A table of crystals of four elements with their Debye temperature and band gap

Below are the Debye temperature and band gap of 17 crystals of four elements. We calculated them with PBEsol, using Quantum ESPRESSO 7.5. Mean atomic mass comes from the chemical formula alone. No calculation was needed for it.

```
crystal      structure  elastic Debye temperature (K)  mean atomic mass (u)  band gap (eV)
CsRbGe2I6           Pm                             83                 112.5            2.0
La6AlInN2        Fm-3m                            295                 100.3            0.0
Cd3HgSeS3         P3m1                            190                  89.1            0.3
Cu2HgSiSe4       I-42m                            236                  84.0            0.0
Cs2SnBr3Cl3       Fmm2                            127                  81.2            1.6
Zn2CdHgS4          R3m                            243                  71.5            0.6
Al3GaSb2As2      P-4m2                            313                  68.0            0.8
Ba2ZnWO6         Fm-3m                            401                  62.0            3.0
CsRbSnF6          P3m1                            193                  50.1            5.5
MgZnCdS3        C222_1                            287                  49.7            2.0
MgMn6InC2        Fm-3m                            517                  49.3            0.0
ScGa2InO6         P3m1                            469                  39.5            2.0
Y2ScAlN4          R-3m                            675                  38.2            0.2
Ca6SiGeN2        Fm-3m                            451                  36.9            0.0
Sc2AlInN4         Cmmm                            763                  36.0            0.9
Sr2SiCN4          C2/m                            295                  33.9            1.5
Li2SbPO6           R-3                            782                  26.3            2.3
```

Compare the Debye temperature with the mean atomic mass. In most cases the crystal whose Debye temperature is higher has the lower mean atomic mass. MgMn6InC2 and Sr2SiCN4 break the pattern. With 517 K against 295 K, MgMn6InC2 has the higher Debye temperature. Its mean atomic mass of 49.3 u is higher than the 33.9 u of Sr2SiCN4. The highest Debye temperature belongs to Li2SbPO6, with 782 K. The lowest Debye temperature belongs to CsRbGe2I6, with 83 K.

Calculations like these do not tell us whether every crystal here can be made. Some exist only on paper.